**Films with (110) faces: minimum direct gap, electron affinity and surface energy**

The minimum direct gap, electron affinity and surface energy listed here for 18 films with (110) faces are calculated values (PBE, GPAW 26.7.0).

```
crystal	crystal structure	film	minimum direct gap (eV)	electron affinity (eV)	surface energy (J/m²)
CuCl(110)	zinc blende	9.6 Å	1.1	4.141	-0.018
KTlI2(110)	P4/mmm	6.1 Å	2.8	2.575	0.084
CsH(110)	CsCl type	13.6 Å	2.6	0.769	0.151
CdTe(110)	zinc blende	14.0 Å	1.2	4.141	0.206
PbSnS2(110)	Pmc2_1	11.9 Å	0.9	3.434	0.216
ZnTe(110)	zinc blende	8.7 Å	1.8	3.466	0.243
Na2Te(110)	antifluorite	10.4 Å	2.1	2.571	0.263
In2Se3(110)	Imm2	7.7 Å	1.5	4.510	0.287
NaCl(110)	rock salt	18.1 Å	4.3	1.936	0.316
ZnSe(110)	zinc blende	12.0 Å	1.7	4.045	0.319
PbSe(110)	rock salt	8.7 Å	1.2	3.389	0.341
PtSnSe4(110)	Imma	10.9 Å	0.4	5.123	0.380
MgSe(110)	zinc blende	6.3 Å	2.7	3.335	0.467
BaTe(110)	rock salt	17.5 Å	1.3	2.621	0.503
TaAlO4(110)	C2/m	7.2 Å	4.0	3.199	0.765
NbNO(110)	I4_1md	8.4 Å	1.7	4.540	1.180
BAs(110)	zinc blende	11.9 Å	1.2	4.919	1.474
AlN(110)	zinc blende	4.7 Å	2.1	3.585	2.308
```

In this table, a larger minimum direct gap usually comes with a smaller electron affinity. Not every pair fits. Although the minimum direct gap of NbNO(110) is larger than that of PbSnS2(110) (1.7 eV, 0.9 eV), its electron affinity, 4.540 eV, is larger than the 3.434 eV of PbSnS2(110). The minimum direct gap is largest for NaCl(110) (4.3 eV) and smallest for PtSnSe4(110) (0.4 eV).